**Calculated Young's modulus and Debye temperature for crystals of three elements**

This memo covers 8 crystals of three elements. For each one the table gives the Young's modulus and Debye temperature, calculated with PBE+D3(BJ) in Quantum ESPRESSO.

```
crystal                     Young's modulus (GPa)  elastic Debye temperature (K)
Li2MgO2 (P-3m1)                            220.95                         933.08
Ga2AsP (P-4m2)                             117.89                         375.69
Zn3SeS2 (C222)                              99.82                         346.23
In2AsP (P-4m2)                              72.61                         258.11
Ca2LiIn (Heusler)                           52.39                         290.00
Ca2LiTl (Heusler)                           52.31                         241.42
RbCdBr3 (cubic perovskite)                  32.27                         173.96
Cs2HgSe (Heusler)                           20.27                         114.48
```

- Crystals with a higher Young's modulus tend to have a higher Debye temperature as well, though not in every case.
- I find that In2AsP and Ca2LiIn break the tendency. In2AsP has the higher Young's modulus (72.61 GPa to 52.39 GPa), while its Debye temperature, 258.11 K, is lower than that of Ca2LiIn, 290.00 K.
- Crystals that contain lithium (3 of them) average 488.17 K in Debye temperature, while the remaining ones average 253.69 K.